The following table gives net spin moment per atom, formation energy and density for 10 crystals of space group Amm2 that contain phosphorus. Each value is a calculated one. The method is PBE, and the program is VASP.

```
crystal     net moment per atom (μB)  formation energy (eV/atom)  density (g/cm³)
Li4Fe3MoP4                     0.237                       −0.60             4.07
Mn2AsPO8                       0.667                       −1.67             4.08
Cr2PI                          0.001                        0.00             5.46
Co5NiP3                        0.247                       −0.51             7.66
FeCoP                          0.695                       −0.52             7.40
FeIrP                          0.685                       −0.35            12.04
V2AsPO8                        0.333                       −1.92             4.02
Fe3CoNi2P3                     0.517                       −0.50             7.35
FeRuP                          0.701                       −0.40             8.31
Mn3CoNi2P3                     0.852                       −0.60             7.04
```

The density ranges from 4.02 g/cm³ for V2AsPO8 to 12.04 g/cm³ for FeIrP. The formation energy and the density tend to rise together. A higher formation energy usually goes with a higher density.

Cr2PI and Co5NiP3 break the pattern. The formation energy is 0.00 eV/atom for Cr2PI and −0.51 eV/atom for Co5NiP3. The density is 5.46 g/cm³ for Cr2PI and 7.66 g/cm³ for Co5NiP3, so that of Cr2PI is lower. The mean density is 7.83 g/cm³ for the 5 crystals that contain iron. It is 5.65 g/cm³ for the remaining ones.